The following table covers 7 crystals of space group Pa-3. It shows their calculated band gap, isotopically pure lattice thermal conductivity at 300 K and volume per atom, obtained with PBEsol in VASP 6.6.1.

```
crystal	band gap (eV)	lattice thermal conductivity at 300 K, single isotopes (W/(m K))	volume per atom (Å³)
MgTe2	0.990	3.38	28.58
MgSe2	1.606	6.15	22.08
MgS2	2.339	10.19	18.57
FeS2	0.291	52.68	12.61
CdO2	1.249	8.82	12.51
ZnO2	2.152	12.17	9.67
MgO2	3.873	37.49	9.43
```

Of all the crystals here, FeS2 has the highest isotopically pure lattice thermal conductivity at 300 K, with 52.68 W/(m K). The lowest isotopically pure lattice thermal conductivity at 300 K is found for MgTe2, with 3.38 W/(m K). For most crystals here, the volume per atom and the isotopically pure lattice thermal conductivity at 300 K change in opposite directions. A larger volume per atom usually comes with a lower isotopically pure lattice thermal conductivity at 300 K. Not every pair fits. Compare FeS2 (volume per atom 12.61 Å³, isotopically pure lattice thermal conductivity at 300 K 52.68 W/(m K)) with ZnO2 (volume per atom 9.67 Å³, isotopically pure lattice thermal conductivity at 300 K 12.17 W/(m K)). The volume per atom is larger for FeS2, and yet the isotopically pure lattice thermal conductivity at 300 K is higher. A useful pair is FeS2 and CdO2. Their volume per atom is almost equal (12.61 Å³ and 12.51 Å³), but the isotopically pure lattice thermal conductivity at 300 K is 52.68 W/(m K) for FeS2 and 8.82 W/(m K) for CdO2.